# Computed formation energy, net spin moment per atom and volume per atom for crystals of space group P2/m

This entry gives the calculated formation energy, net spin moment per atom and volume per atom for 10 crystals of space group P2/m, obtained with PBEsol in the unnamed plane-wave code. The mean atomic mass does not come from the calculations. It follows from the formula.

<table>
<tr><th>crystal</th><th>formation energy (eV/atom)</th><th>net moment per atom (μB)</th><th>mean atomic mass (u)</th><th>volume per atom (Å³)</th></tr>
<tr><td>NaCr2S4</td><td>-0.8050</td><td>0.72</td><td>36</td><td>19.21</td></tr>
<tr><td>FeNiP4</td><td>-0.5701</td><td>0.09</td><td>40</td><td>12.89</td></tr>
<tr><td>CsEuGa4H4</td><td>-0.2829</td><td>0.67</td><td>57</td><td>16.99</td></tr>
<tr><td>Ti2NbCo4Ag</td><td>-0.1980</td><td>0.17</td><td>67</td><td>12.99</td></tr>
<tr><td>Cr3CoAs4</td><td>-0.1530</td><td>0.85</td><td>64</td><td>14.77</td></tr>
<tr><td>Cr3MoAs4</td><td>-0.1175</td><td>0.89</td><td>69</td><td>15.65</td></tr>
<tr><td>Co3Ni4Pt</td><td>-0.0275</td><td>1.01</td><td>76</td><td>11.06</td></tr>
<tr><td>MnFe4Ni5</td><td>-0.0261</td><td>1.46</td><td>57</td><td>10.72</td></tr>
<tr><td>VCuHI2</td><td>0.0491</td><td>0.00</td><td>74</td><td>20.53</td></tr>
<tr><td>CrMoSb4</td><td>0.1398</td><td>0.00</td><td>106</td><td>22.47</td></tr>
</table>

Of all entries, CrMoSb4 has the largest volume per atom (22.47 Å³) and MnFe4Ni5 the smallest volume per atom (10.72 Å³). Crystals with a larger volume per atom tend to have a smaller net spin moment per atom, though not in every case. One exception involves NaCr2S4 and FeNiP4. The volume per atom of NaCr2S4 (19.21 Å³) exceeds that of FeNiP4 (12.89 Å³), while its net spin moment per atom (0.72 μB) is larger than that of FeNiP4 (0.09 μB). Averaged over the 3 crystals that contain nickel, the volume per atom is 11.56 Å³. The remaining crystals average 17.52 Å³.